# Crystals that contain nitrogen: band gap, volume per atom and density

For 8 crystals that contain nitrogen, the table gives the band gap, volume per atom and density as obtained from PBE calculations carried out with CP2K. No calculation enters the mean atomic mass. It follows from the formula of each crystal.

| crystal | structure | band gap (eV) | volume per atom (Å³) | mean atomic mass (u) | density (g/cm³) |
|---|---|---|---|---|---|
| Y2Al3N5 | I4/mmm | 0.35 | 11.558 | 32.88 | 4.7 |
| Nb3Ru2C2N3 | Amm2 | 0.00 | 10.654 | 54.69 | 8.5 |
| Sc3Al2N5 | C2/m | 0.65 | 10.393 | 25.89 | 4.1 |
| ZrTi2N3 | P2/m | 0.00 | 10.587 | 38.16 | 6.0 |
| Ta3N5 | Imm2 | 1.54 | 11.481 | 76.61 | 11.1 |
| GaIn2AsN2 | Imm2 | 0.00 | 18.356 | 67.05 | 6.1 |
| HfTa2W4N7 | C2/m | 0.00 | 10.769 | 98.13 | 15.1 |
| LaLuY2N3F3 | Pm | 1.55 | 15.977 | 59.07 | 6.1 |

Sc3Al2N5 and ZrTi2N3 have nearly the same volume per atom (10.393 Å³ and 10.587 Å³), but clearly different values of band gap, 0.65 eV and 0.00 eV. The band gap does not follow the volume per atom in any recognisable way here. The volumes from PBE are, as a rule, slightly larger than measured ones. The densities are therefore slightly too low.